Table of volume per atom, band gap and formation energy, crystals of space group Pmm2

For 19 crystals of space group Pmm2, the volume per atom, band gap and formation energy were calculated with LDA using GPAW 26.7.0. The results are collected in the following table. The column for mean atomic mass requires no calculation of the kind described above. It is determined by the formula.

| crystal | volume per atom (Å³) | band gap (eV) | mean atomic mass (u) | formation energy (eV/atom) |
|---|---|---|---|---|
| Ge7Sn | 23.602 | 0.000 | 78 | 0.034 |
| AlGaIn2Sb4 | 30.441 | 0.180 | 102 | -0.108 |
| In4SbAs2P | 27.889 | 0.000 | 95 | -0.169 |
| Nb3AlPtMo3 | 15.565 | 0.000 | 99 | -0.257 |
| AlGaSbP | 23.772 | 0.275 | 62 | -0.258 |
| AlGaIn2As4 | 24.640 | 0.295 | 78 | -0.286 |
| Cd2Hg2Te2SeS | 29.226 | 0.000 | 124 | -0.323 |
| GaNiPd2 | 13.068 | 0.000 | 85 | -0.324 |
| ZrVSiGe | 15.588 | 0.000 | 61 | -0.457 |
| ZnCdTeSe | 26.748 | 0.509 | 96 | -0.465 |
| Al3InAsP3 | 21.704 | 1.241 | 45 | -0.471 |
| Al3InP3N | 17.899 | 0.912 | 38 | -0.565 |
| NaTiSeS | 24.640 | 0.000 | 45 | -1.050 |
| YScAlInN4 | 11.466 | 1.199 | 41 | -1.299 |
| TaNbN2 | 10.390 | 0.000 | 75 | -1.583 |
| MgZn2CdO4 | 12.191 | 0.765 | 41 | -1.860 |
| Ba2TiSnO6 | 13.005 | 2.280 | 54 | -3.030 |
| SrZr2PbO6 | 13.790 | 3.480 | 57 | -3.232 |
| Zr2HfTiO8 | 10.371 | 2.734 | 45 | -3.702 |

The band gap and the formation energy tend to move in opposite directions: where the band gap is larger, the formation energy is mostly lower. The tendency does not hold for AlGaIn2As4 and NaTiSeS. Although the band gap of AlGaIn2As4 is larger (0.295 eV, compared with 0.000 eV), its formation energy of -0.286 eV/atom is higher than the -1.050 eV/atom of NaTiSeS. Taking the 4 crystals that contain oxygen as a group gives a mean band gap of 2.315 eV, compared with 0.307 eV for the rest of the table.